Ionisation energy, minimum direct gap and electron affinity across single layers

The table below lists the ionisation energy, minimum direct gap and electron affinity of 6 single layers, all calculated with PBEsol in CP2K. These runs start from structures that PBE had already relaxed.

| crystal | ionisation energy (eV) | minimum direct gap (eV) | electron affinity (eV) |
|---|---|---|---|
| ZrSnF6 | 7.0 | 4.965 | 2.030 |
| Zr2TeSe3 | 5.7 | 0.336 | 5.499 |
| As2SeS2 | 5.7 | 2.157 | 3.800 |
| Bi2SeS2 | 5.2 | 1.366 | 3.980 |
| Sb2SeS2 | 5.5 | 1.774 | 3.839 |
| P2SeS2 | 6.0 | 2.272 | 3.835 |

Of all the crystals here, Zr2TeSe3 has the smallest minimum direct gap, 0.336 eV, and ZrSnF6 the largest, 4.965 eV. There is a rough inverse trend. A larger minimum direct gap usually comes with a smaller electron affinity. This does not hold for P2SeS2 and As2SeS2, though: the minimum direct gap of P2SeS2 is larger (2.272 eV compared with 2.157 eV), yet its electron affinity is larger than that of As2SeS2 (3.835 eV compared with 3.800 eV).